# Single layers and their density of states near the Fermi level and work function

For 7 single layers we calculated the density of states near the Fermi level and work function with r2SCAN in GPAW 26.7.0, and the table collects those values.

| crystal | DOS within 0.2 eV of the Fermi level (states/eV per atom) | work function (eV) |
|---|---|---|
| Nb2PdS6 | 0.13 | 5.76 |
| Nb2PdSe6 | 0.15 | 5.33 |
| TiSnSe3S | 0.17 | 6.13 |
| Nb2PdTe6 | 0.25 | 4.85 |
| CdWMoO6 | 0.33 | 4.73 |
| Ta2MoS6 | 0.59 | 6.16 |
| Nb2SeS3 | 0.72 | 6.04 |

For density of states near the Fermi level and work function, there's no clear pattern across the table. The work function spans from 4.73 eV for CdWMoO6 up to 6.16 eV for Ta2MoS6.